This section reports calculated formation energy, c-axis thermal expansion coefficient at 300 K and mean nearest-neighbour distance for 6 crystals of space group I4/mcm. All values come from PET-OMAD-S calculations carried out in UPET.

```
crystal  formation energy (eV/atom)  c-axis thermal expansion coefficient at 300 K (×10⁻⁶/K)  mean nearest-neighbour distance (Å)
KInSe2                      -0.8850                                                        4                                 2.82
CsInSe2                     -0.9029                                                       15                                 2.86
Hf2Si                       -0.7973                                                       17                                 2.71
Hf2Ge                       -0.7195                                                       18                                 2.75
Al2Cu                       -0.1705                                                       20                                 2.51
KInTe2                      -0.6772                                                       29                                 3.03
```

As a rule, though not without exceptions, the crystals with a higher formation energy are also those with a larger c-axis thermal expansion coefficient at 300 K. KInSe2 and CsInSe2 illustrate an exception: the formation energy of KInSe2 (-0.8850 eV/atom) is higher than that of CsInSe2 (-0.9029 eV/atom), but the c-axis thermal expansion coefficient at 300 K of KInSe2 (4 ×10⁻⁶/K) is smaller than that of CsInSe2 (15 ×10⁻⁶/K).